**Results: density and mean nearest-neighbour distance for crystals of space group P2/m that contain oxygen**

For 17 crystals of space group P2/m that contain oxygen I calculated the density and mean nearest-neighbour distance with PBEsol, using VASP. The results are in the table. The mean atomic mass in the table is not a calculated result. It follows from the formula.

<table>
<tr><th>crystal</th><th>mean atomic mass (u)</th><th>density (g/cm³)</th><th>mean nearest-neighbour distance (Å)</th></tr>
<tr><td>CoCuPd2O4</td><td>50</td><td>7.883</td><td>1.9129</td></tr>
<tr><td>TiSi3O8</td><td>22</td><td>4.247</td><td>1.7999</td></tr>
<tr><td>Zr2HfNbO8</td><td>48</td><td>7.607</td><td>2.1579</td></tr>
<tr><td>Ir3WO8</td><td>74</td><td>11.363</td><td>1.9611</td></tr>
<tr><td>Hf3WO8</td><td>71</td><td>9.688</td><td>2.0429</td></tr>
<tr><td>Hf4BNO2</td><td>96</td><td>13.346</td><td>2.2589</td></tr>
<tr><td>CrWMoO9</td><td>40</td><td>4.634</td><td>1.8459</td></tr>
<tr><td>WGe2SnO8</td><td>48</td><td>7.456</td><td>1.9186</td></tr>
<tr><td>Zn4GaCuO6</td><td>41</td><td>6.869</td><td>2.0234</td></tr>
<tr><td>Sc4S3O3</td><td>32</td><td>3.503</td><td>2.2362</td></tr>
<tr><td>Cd4SiGeO8</td><td>48</td><td>7.175</td><td>1.9804</td></tr>
<tr><td>Mg4GeSnO8</td><td>30</td><td>4.729</td><td>1.9834</td></tr>
<tr><td>Zr3GeO8</td><td>40</td><td>5.501</td><td>2.0048</td></tr>
<tr><td>AlGaAg2O4</td><td>47</td><td>6.829</td><td>1.9716</td></tr>
<tr><td>ZrTiGe2O8</td><td>34</td><td>5.424</td><td>1.9290</td></tr>
<tr><td>NaZnO4</td><td>25</td><td>3.942</td><td>1.6682</td></tr>
<tr><td>ScInCu2O4</td><td>44</td><td>5.521</td><td>1.9019</td></tr>
</table>

Sorting by mean atomic mass roughly sorts by density too, since higher mean atomic masses tend to come with higher densities. One pair that does not fit is Sc4S3O3 (mean atomic mass 32 u, density 3.503 g/cm³) and TiSi3O8 (mean atomic mass 22 u, density 4.247 g/cm³). The mean atomic mass of Sc4S3O3 is higher, and still its density is lower. Density is mean atomic mass divided by volume per atom. For Sc4S3O3 the mean atomic mass is higher than for TiSi3O8, but the volume per atom is larger still, 15.4 Å³ against 8.5 Å³. This outweighs the mass, so Sc4S3O3 comes out less dense. I split the table: the 3 crystals that contain hafnium average 10.214 g/cm³ in density, the remaining ones 6.077 g/cm³. The density ranges from 3.503 g/cm³ for Sc4S3O3 to 13.346 g/cm³ for Hf4BNO2.